## Crystals that contain titanium: density of states near the Fermi level, formation energy and mean nearest-neighbour distance

The values in this table are calculated density of states near the Fermi level, formation energy and mean nearest-neighbour distance for 16 crystals that contain titanium, obtained with RPBE as implemented in SIESTA. Unlike the other columns, the mean atomic mass follows directly from each formula.

```
crystal     structure  DOS within 0.2 eV of the Fermi level (states/eV per atom)  mean atomic mass (u)  formation energy (eV/atom)  mean nearest-neighbour distance (Å)
TiSi        rock salt                                                        0.3                  38.0                       -0.41                                 2.57
HfTiN2         P4/mmm                                                        0.4                  63.6                       -1.75                                 2.22
TiWN             P3m1                                                        0.4                  81.9                       -0.79                                 2.11
TiMoN            P3m1                                                        0.4                  52.6                       -0.88                                 2.10
HfTiWN3          P3m1                                                        0.5                  75.4                       -1.12                                 2.19
LaTi2BiO6         R32                                                        0.5                  54.0                       -2.53                                 2.12
Ti2Ta2VN5        I4mm                                                        0.5                  57.9                       -1.33                                 2.12
ZrTiSi2          Pmmm                                                        0.5                  48.8                       -0.49                                 2.72
HfTiCo4Si4       Cmmm                                                        0.6                  57.4                       -0.64                                 2.37
Ti3PtSi4           Pm                                                        0.6                  56.4                       -0.57                                 2.49
Ti3PdSi4           Pm                                                        0.7                  45.3                       -0.56                                 2.49
TiCuRuW          P4mm                                                        0.7                  99.1                        0.06                                 2.63
TiAlRu2       Heusler                                                        0.9                  69.2                       -0.74                                 2.65
TiCuPtW          P4mm                                                        1.1                 122.6                       -0.16                                 2.66
TiNbMo           I4mm                                                        1.5                  78.9                       -0.06                                 2.76
Ti6BiSb         P-6m2                                                        1.6                  77.2                       -0.17                                 2.91
```

Crystals with a larger mean nearest-neighbour distance mostly have a higher formation energy as well. HfTiN2 and TiWN go against this tendency. The mean nearest-neighbour distance of HfTiN2 is larger (2.22 Å against 2.11 Å), yet its formation energy is lower: -1.75 eV/atom against -0.79 eV/atom. At nearly equal mean nearest-neighbour distance, 2.11 Å for TiWN and 2.12 Å for LaTi2BiO6, the two crystals differ clearly in formation energy, with -0.79 eV/atom and -2.53 eV/atom.